# Table: density of states near the Fermi level and formation energy of crystals of space group P6_3/mmc

We look at 11 crystals of space group P6_3/mmc. Their density of states near the Fermi level and formation energy were calculated with PBEsol. The code was GPAW. The mean atomic mass does not depend on the method. It follows from the formula.

\begin{tabular}{lrrr}
\hline
crystal & DOS within 0.2 eV of the Fermi level (states/eV per atom) & formation energy (eV/atom) & mean atomic mass (u) \\
\hline
CsHfBr3 & 0.445 & -1.45 & 110.2 \\
Ti2TaC2 & 0.633 & -0.69 & 60.1 \\
CaIn2 & 0.167 & -0.51 & 89.9 \\
MgGaAu2 & 0.219 & -0.47 & 122.0 \\
Sc2In & 1.356 & -0.44 & 68.2 \\
Zr2TiC & 0.624 & -0.41 & 60.6 \\
Fe2Si & 0.966 & -0.33 & 46.6 \\
Rh3W & 0.736 & -0.29 & 123.1 \\
Fe2Ge & 0.964 & -0.09 & 61.4 \\
GaRu2 & 1.086 & 0.06 & 90.6 \\
CuSiB & 0.164 & 0.40 & 34.1 \\
\hline
\end{tabular}

The highest density of states near the Fermi level in the table belongs to Sc2In. The lowest belongs to CuSiB. Formation energy does not tell us much about density of states near the Fermi level here. There is no clear pattern.